Films that contain cadmium: mean nearest-neighbour distance and band gap

Here are mean nearest-neighbour distance and band gap for 15 films that contain cadmium. All values come from PBEsol calculations run in the unnamed plane-wave code.

<table>
<tr><th>crystal</th><th>crystal structure</th><th>film</th><th>mean nearest-neighbour distance (Å)</th><th>band gap (eV)</th></tr>
<tr><td>MgZnCd2S4(11-20)</td><td>P3m1</td><td>8.0 Å</td><td>2.3757</td><td>2.23</td></tr>
<tr><td>Zn2CdSe2S(11-20)</td><td>P3m1</td><td>10.1 Å</td><td>2.3776</td><td>1.67</td></tr>
<tr><td>Mg2CdSeS2(010)</td><td>Cmc2_1</td><td>3.6 Å</td><td>2.4019</td><td>2.93</td></tr>
<tr><td>Cd5SeS4(11-20)</td><td>R3m</td><td>6.2 Å</td><td>2.4815</td><td>1.69</td></tr>
<tr><td>Mg2CdSe3(010)</td><td>Cc</td><td>12.7 Å</td><td>2.5477</td><td>2.11</td></tr>
<tr><td>Cd5Te3Se2(100)</td><td>I-4m2</td><td>6.7 Å</td><td>2.6714</td><td>1.24</td></tr>
<tr><td>Cd2Ag4Pd21(10-11)</td><td>–</td><td>11 Å, Cd at the surface</td><td>2.6970</td><td>0.00</td></tr>
<tr><td>CdHg4Te4Se(11-20)</td><td>R3m</td><td>6.8 Å</td><td>2.7237</td><td>0.82</td></tr>
<tr><td>Li2CdAg(110)</td><td>F-43m</td><td>9.1 Å</td><td>2.7424</td><td>0.00</td></tr>
<tr><td>CdSe(110)</td><td>rock salt</td><td>6.0 Å</td><td>2.7632</td><td>0.00</td></tr>
<tr><td>CdPb3Te4(11-20)</td><td>R-3m</td><td>6.7 Å</td><td>2.9389</td><td>0.31</td></tr>
<tr><td>HfCd(110)</td><td>P4/nmm</td><td>8.6 Å</td><td>2.9671</td><td>0.00</td></tr>
<tr><td>ThCd2(11-20)</td><td>P6/mmm</td><td>12.6 Å</td><td>3.0305</td><td>0.00</td></tr>
<tr><td>ThCd3(0001)</td><td>–</td><td>10 Å, Cd at the surface</td><td>3.0309</td><td>0.00</td></tr>
<tr><td>Cs4CdAsP(11-20)</td><td>R3m</td><td>15.5 Å</td><td>3.0385</td><td>0.48</td></tr>
</table>

Cs4CdAsP(11-20) comes out with the largest mean nearest-neighbour distance, 3.0385 Å. The smallest mean nearest-neighbour distance belongs to MgZnCd2S4(11-20), at 2.3757 Å. Roughly speaking, band gap runs against mean nearest-neighbour distance: a larger mean nearest-neighbour distance mostly goes with a smaller band gap.

Not every pair follows it. For Cs4CdAsP(11-20) the mean nearest-neighbour distance is 3.0385 Å and for Cd2Ag4Pd21(10-11) it is 2.6970 Å, but the band gap of Cs4CdAsP(11-20) (0.48 eV) is larger than that of Cd2Ag4Pd21(10-11) (0.00 eV). Zn2CdSe2S(11-20) and Mg2CdSeS2(010) have nearly the same mean nearest-neighbour distance (2.3776 Å and 2.4019 Å) but clearly different band gaps: 1.67 eV and 2.93 eV.